C/a ratio, shortest interatomic distance and density for a set of crystals of four elements

For 8 crystals of four elements, we calculated the c/a ratio, shortest interatomic distance and density with PBEsol, using the unnamed plane-wave code. The results are collected in the table. The column with the mean atomic mass was not calculated in the simulations but taken from the formula of each crystal.

| crystal | mean atomic mass (u) | c/a | shortest distance (Å) | density (g/cm³) |
|---|---|---|---|---|
| Ba2CuHgO4 (P4/mmm) | 75 | 2.479 | 1.93 | 7.06 |
| BaGaGeH (P3m1) | 70 | 1.183 | 1.73 | 5.70 |
| Zn3InGaO6 (R3m) | 43 | 12.577 | 1.90 | 6.13 |
| AlZnInO4 (R3m) | 39 | 7.867 | 1.88 | 5.74 |
| InGaZnO4 (R3m) | 45 | 7.769 | 1.91 | 6.38 |
| SrGaSnH (P3m1) | 69 | 1.135 | 1.73 | 5.41 |
| LuNi2B2C (I4/mmm) | 54 | 3.059 | 1.49 | 8.80 |
| CdCu2GeSe4 (I-42m) | 79 | 1.924 | 2.38 | 5.76 |

The c/a ratio ranges from 1.135 for SrGaSnH to 12.577 for Zn3InGaO6. Crystals with a higher mean atomic mass tend to have a smaller c/a ratio. One exception is Ba2CuHgO4, whose mean atomic mass of 75 u is higher than the 69 u of SrGaSnH, whilst its c/a ratio, 2.479, is larger than 1.135.